## Defect formation energy and maximum shift of a host atom for a set of point defects in crystals that contain zinc

We report the defect formation energy and maximum shift of a host atom of 8 point defects in crystals that contain zinc, calculated at the LDA level with the unnamed code.

| crystal | crystal structure | defect | defect formation energy (eV) | max. shift of a host atom (Å) |
|---|---|---|---|---|
| ScZnInO4 | R3m | Sc vacancy, cell of 27 atoms | 12.79 | 0.4 |
| ZnCu2GeSe4 | I-4 | Se interstitial, cell of 33 atoms | 2.35 | 1.2 |
| ZnBe5O6 | Cm | O interstitial, cell of 37 atoms | 1.79 | 0.7 |
| MgZn2As2P4 | P-42m | As-on-Mg antisite, cell of 36 atoms | 1.62 | 0.2 |
| Zn2CdHg2Te5 | Cm | Hg-on-Zn antisite (site 2 of 2), cell of 30 atoms | 0.52 | 0.2 |
| ZnCd3Te4 | P-43m | Cd-on-Zn antisite, cell of 32 atoms | 0.03 | 0.1 |
| Zn3BeCd4Te8 | Pm | Zn-on-Cd antisite (site 2 of 4), cell of 32 atoms | -0.12 | 0.2 |
| ZnHgPd6 | P-6m2 | Zn-on-Pd antisite (site 2 of 2), cell of 24 atoms | -0.92 | 0.1 |

As a general tendency, the maximum shift of a host atom is larger in crystals whose defect formation energy is higher. Compare the Sc vacancy in ScZnInO4 and the Se interstitial in ZnCu2GeSe4: the defect formation energy is higher for the Sc vacancy in ScZnInO4 (12.79 eV against 2.35 eV), while the maximum shift of a host atom of the Sc vacancy in ScZnInO4 is smaller (0.4 Å against 1.2 Å). The 3 crystals that contain cadmium have a mean maximum shift of a host atom of 0.2 Å, compared with 0.5 Å for the rest. The defects carry no charge, and their energies are taken relative to the pure elements as the source and sink of atoms.